## Crystals of space group P-62m that contain arsenic compared by volume per atom, density of states near the Fermi level and lattice parameter c

VASP calculations at the PBE level gave the volume per atom, density of states near the Fermi level and lattice parameter c of 6 crystals of space group P-62m that contain arsenic shown in the table.

```
crystal   volume per atom (Å³)  DOS within 0.2 eV of the Fermi level (states/eV per atom)  c (Å)
TaAs                    20.276                                                      0.384   3.31
MnPdAs                  16.025                                                      0.448   3.75
FePtAs                  14.953                                                      1.056   2.85
TiFeAs                  13.845                                                      0.584   3.52
PdReAs                  15.052                                                      0.786   2.84
Hf3As2S3                20.577                                                      0.157   3.69
```

The volume per atom and the density of states near the Fermi level tend to change in opposite directions: crystals with a larger volume per atom mostly have a lower density of states near the Fermi level. This does not hold for FePtAs and TiFeAs: FePtAs has the larger volume per atom of the two, 14.953 Å³ compared with 13.845 Å³, while its density of states near the Fermi level of 1.056 states/eV per atom is higher than the 0.584 states/eV per atom of TiFeAs. Of all crystals in the table, FePtAs has the highest density of states near the Fermi level, at 1.056 states/eV per atom. Hf3As2S3 has the lowest, at 0.157 states/eV per atom.